**Crystals of three elements: calculated linear thermal expansion coefficient at 300 K and elastic constant C12**

For 15 crystals of three elements, the linear thermal expansion coefficient at 300 K and elastic constant C12 were calculated in UPET at the PET-OMAD-S level and are listed below.

| crystal | linear thermal expansion at 300 K (×10⁻⁶/K) | C12 (GPa) |
|---|---|---|
| HfNbC2 (P4/mmm) | 6 | 203 |
| Na2AuSn (F-43m) | 37 | 38 |
| KMgP (P4/nmm) | 22 | 10 |
| Zn4TeSe3 (P-43m) | 8 | 47 |
| RuMoSi (half-Heusler) | 7 | 186 |
| PdAsSe (P2_13) | 9 | 74 |
| LiCdP (half-Heusler) | 19 | 38 |
| TiTa3C4 (P4/mmm) | 5 | 257 |
| Sc3GaO (Pm-3m) | 13 | 59 |
| Sc3TlC (Pm-3m) | 8 | 42 |
| RbZnF3 (cubic perovskite) | 19 | 53 |
| TaCo2Ir (P4/mmm) | 6 | 252 |
| Ta2VN3 (P-6m2) | 6 | 168 |
| InB2N3 (P3m1) | 6 | 149 |
| Sc3AlN4 (I4/mmm) | 12 | 104 |

Linear thermal expansion coefficient at 300 K and elastic constant C12 tend to move in opposite directions here, with some exceptions. Compare Sc3GaO with Sc3TlC. The linear thermal expansion coefficient at 300 K of Sc3GaO is larger (13 ×10⁻⁶/K against 8 ×10⁻⁶/K), yet its elastic constant C12 (59 GPa) is higher than that of Sc3TlC (42 GPa). Linear thermal expansion coefficient at 300 K ranges from 5 ×10⁻⁶/K for TiTa3C4 up to 37 ×10⁻⁶/K for Na2AuSn.